**Calculated band gap and formation energy for crystals of three elements**

Calculations with PBEsol in VASP 6.6.1 gave the band gap and formation energy of 10 crystals of three elements shown in the table. Mean atomic masses are obtained from the formulas and are independent of the calculations.

| crystal | mean atomic mass (u) | band gap (eV) | formation energy (eV/atom) |
|---|---|---|---|
| InBO3 (R-3c) | 34.7 | 2.85 | -2.13 |
| Pb2OF2 (P4_2/nmc) | 93.7 | 2.75 | -1.89 |
| YAlSe3 (R-3c) | 70.6 | 0.69 | -1.19 |
| CuSO4 (Cmcm) | 26.6 | 0.00 | -1.14 |
| SrPH (R3m) | 39.9 | 0.59 | -0.78 |
| Cd5PbS6 (P3m1) | 80.1 | 1.13 | -0.55 |
| InAgS2 (Pna2_1) | 71.7 | 0.40 | -0.43 |
| CoReB (Pnma) | 85.3 | 0.00 | -0.34 |
| HfNbRe2 (C2/m) | 161.0 | 0.00 | -0.14 |
| Si5GeSn2 (R3m) | 56.3 | 0.00 | 0.12 |

Mean band gap: 1.87 eV for the 3 crystals that contain oxygen, 0.40 eV for the rest. A larger band gap mostly goes with a lower formation energy. The tendency does not hold for InAgS2 compared with CuSO4. Although InAgS2 has the larger band gap (0.40 eV, against 0.00 eV for CuSO4), its formation energy of -0.43 eV/atom is higher than the -1.14 eV/atom of CuSO4.